Maximum atomic spin moment and gap between filled and empty levels of point defects in crystals that contain bismuth

The table holds calculated maximum atomic spin moment and gap between filled and empty levels for 9 point defects in crystals that contain bismuth. The method was PBEsol, and the program was GPAW 26.7.0.

| crystal | crystal structure | defect | max. spin moment of an atom (μB) | gap between filled and empty levels (eV) |
|---|---|---|---|---|
| Mn2BiSbO6 | R3 | Sb-on-Mn antisite (site 2 of 2), cell of 30 atoms | 4.1 | 0.000 |
| LaFeBi2O6 | R3 | Cd-doped, cell of 30 atoms | 3.9 | 0.000 |
| ScFeBi2O6 | R3 | Ti-doped, cell of 30 atoms | 3.9 | 0.029 |
| AlFeBi2O6 | R3 | Zn-doped, cell of 40 atoms | 3.7 | 0.000 |
| BiFeO3 | R3c | Mg-doped, cell of 30 atoms | 3.6 | 0.000 |
| Al4Bi2O9 | Pbam | Al vacancy (4-fold site), cell of 29 atoms | 0.4 | 0.093 |
| InBiBr6 | – | Bi vacancy, sheet, cell of 31 atoms | 0.3 | 0.816 |
| SrBi2Te4 | – | Bi vacancy, sheet, cell of 27 atoms | 0.3 | 0.215 |
| LaSc2BiO6 | R3 | Bi interstitial, cell of 31 atoms | 0.2 | 0.281 |

The maximum atomic spin moment and the gap between filled and empty levels mostly move in opposite ways. A crystal with a larger maximum atomic spin moment usually has a smaller gap between filled and empty levels. Compare Ti-doped ScFeBi2O6 and Mg-doped BiFeO3. The maximum atomic spin moment is larger for Ti-doped ScFeBi2O6, 3.9 μB against 3.6 μB. Still, the gap between filled and empty levels of Ti-doped ScFeBi2O6 is larger, 0.029 eV against 0.000 eV. Now group the crystals. Those that contain iron number 4. Their gap between filled and empty levels averages 0.007 eV, against 0.281 eV for the others.